Here are 15 crystals of space group Pmm2 with their Fermi velocity and density of states near the Fermi level. These values come from r2SCAN+rVV10 calculations run in VASP. The crystal structures were relaxed beforehand with PBEsol, not with the method used for these values. The mean atomic mass is listed for reference. It is fixed by the composition, not computed.

| crystal | mean atomic mass (u) | mean Fermi velocity (×10⁵ m/s) | DOS within 0.2 eV of the Fermi level (states/eV per atom) |
|---|---|---|---|
| MnFeCoNi | 57 | 3.33 | 0.73 |
| VMoN2 | 44 | 3.90 | 0.45 |
| CrMoN2 | 44 | 3.47 | 0.61 |
| WMoN2 | 77 | 5.56 | 0.50 |
| CoNiSi2 | 43 | 5.32 | 0.24 |
| TiNbSi2 | 49 | 5.07 | 0.52 |
| AuAsPI | 107 | 7.77 | 0.42 |
| CuAsPI | 74 | 7.48 | 0.35 |
| CoNiPd2 | 83 | 3.76 | 0.79 |
| NiPd2Pt | 117 | 3.21 | 1.05 |
| GaBSbN | 54 | 9.27 | 0.16 |
| AgAsPI | 85 | 7.46 | 0.35 |
| Ir2RuW | 167 | 5.29 | 0.54 |
| AlBSbN | 43 | 7.64 | 0.23 |
| TiMoSnC | 69 | 2.48 | 0.97 |

Of all the entries, GaBSbN has the lowest density of states near the Fermi level (0.16 states/eV per atom), while NiPd2Pt has the highest (1.05 states/eV per atom). As a rough rule, crystals with a higher density of states near the Fermi level here tend to have a lower Fermi velocity, though not in every case. Compare AuAsPI with CoNiSi2. Although AuAsPI has the higher density of states near the Fermi level, 0.42 states/eV per atom against 0.24 states/eV per atom, its Fermi velocity of 7.77 ×10⁵ m/s is higher than that of CoNiSi2, 5.32 ×10⁵ m/s. Splitting the table helps here: 4 crystals contain nickel, with a mean density of states near the Fermi level of 0.70 states/eV per atom, while the others average 0.46 states/eV per atom.